A comparison of formation energy and lattice parameter a in crystals of space group P4mm

The table gives calculated values of the formation energy and lattice parameter a for 13 crystals of space group P4mm. The calculations were done in VASP with PBE+U.

```
crystal,formation energy (eV/atom),a (Å)
EuScNi4B4,-0.260,3.62
Gd2Al6CuHg,-0.363,4.21
Eu2Cu4Si3Ge,-0.396,4.17
Gd2Cu4SiGe3,-0.513,4.08
Eu2Co4Si3Ge,-0.544,3.95
LiMn2SbO6,-1.722,5.29
KV2FeO6,-2.125,5.41
K2NiCuF6,-2.515,4.09
Ba2Sr3Cr5O15,-2.546,3.90
Sr3CaMn2O8,-2.711,3.81
SrCa3Mn2O8,-2.734,3.77
Sr2LuV3O8,-2.954,3.91
BaEu3Cl4F4,-3.567,4.24
```

Of the crystals in the table, KV2FeO6 has the largest lattice parameter a, at 5.41 Å, and EuScNi4B4 has the smallest lattice parameter a, at 3.62 Å. For this set of crystals, the lattice parameter a does not follow the formation energy in any obvious way. The 4 crystals that contain strontium have a mean lattice parameter a of 3.85 Å, while the others have a mean lattice parameter a of 4.34 Å.